The following table collects the calculated mean nearest-neighbour distance and Drude plasma energy of 17 crystals that contain carbon. The calculations were carried out in the unnamed code at the r2SCAN level.

| crystal | structure | mean nearest-neighbour distance (Å) | Drude plasma energy (eV) |
|---|---|---|---|
| Ti2MoCN2 | I4mm | 2.092 | 6.248 |
| ZrTi2C3 | P-3m1 | 2.217 | 3.658 |
| TaWSiC | Pmm2 | 2.309 | 4.231 |
| HfNbC2 | P4/mmm | 2.274 | 6.203 |
| Ti2VC3 | I4/mmm | 2.099 | 4.586 |
| ZrNb2CN2 | I4/mmm | 2.202 | 7.109 |
| ZrHf2C2N | P3m1 | 2.292 | 5.369 |
| AlWAsC | P3m1 | 2.126 | 6.340 |
| Mo2C | Pnnm | 2.101 | 6.117 |
| NbWC2 | Imm2 | 2.197 | 4.557 |
| ZrMo2CN2 | P3m1 | 2.171 | 4.909 |
| NbSiC2 | P-4m2 | 1.967 | 4.614 |
| Ta2C | Pnnm | 2.162 | 3.317 |
| NbWC | P4/nmm | 2.100 | 6.585 |
| TiMoC | P3m1 | 2.115 | 1.706 |
| NbSi2C3 | P3m1 | 1.931 | 2.777 |
| ZrMo2CN2 | Imm2 | 2.142 | 4.966 |

The Drude plasma energy ranges from 1.706 eV for TiMoC to 7.109 eV for ZrNb2CN2. For the crystals in the table, the Drude plasma energy does not follow the mean nearest-neighbour distance in any evident way.